For 6 crystals that contain oxygen the table gives electronic permittivity, band gap, birefringence and static permittivity, each value calculated at the r2SCAN level with the unnamed plane-wave code.

| crystal | structure | electronic relative permittivity | band gap (eV) | birefringence, extraordinary less ordinary index | static relative permittivity |
|---|---|---|---|---|---|
| Mg2SiGeO6 | R3 | 3.2 | 5.643 | -0.0656 | 9.79 |
| ThHf2O6 | P-31m | 4.2 | 5.117 | -0.1053 | 22.56 |
| ZrSnO3 | R3m | 5.3 | 3.202 | -0.1070 | 22.73 |
| HfSiO4 | F-43m | 2.2 | 5.348 | 0.0000 | 3.74 |
| SrBiAsO6 | P312 | 3.8 | 2.206 | -0.3200 | 10.99 |
| Ba2YSbO6 | Fm-3m | 4.0 | 4.759 | 0.0000 | 21.69 |

Looking across the table, a larger band gap tends to come with a higher birefringence. The tendency does not hold for every pair. Mg2SiGeO6 has the larger band gap (5.643 eV against 4.759 eV for Ba2YSbO6), yet its birefringence of -0.0656 is lower than that of Ba2YSbO6, at 0.0000. Mg2SiGeO6 comes out with the largest band gap in the table, 5.643 eV, while SrBiAsO6 has the smallest, 2.206 eV.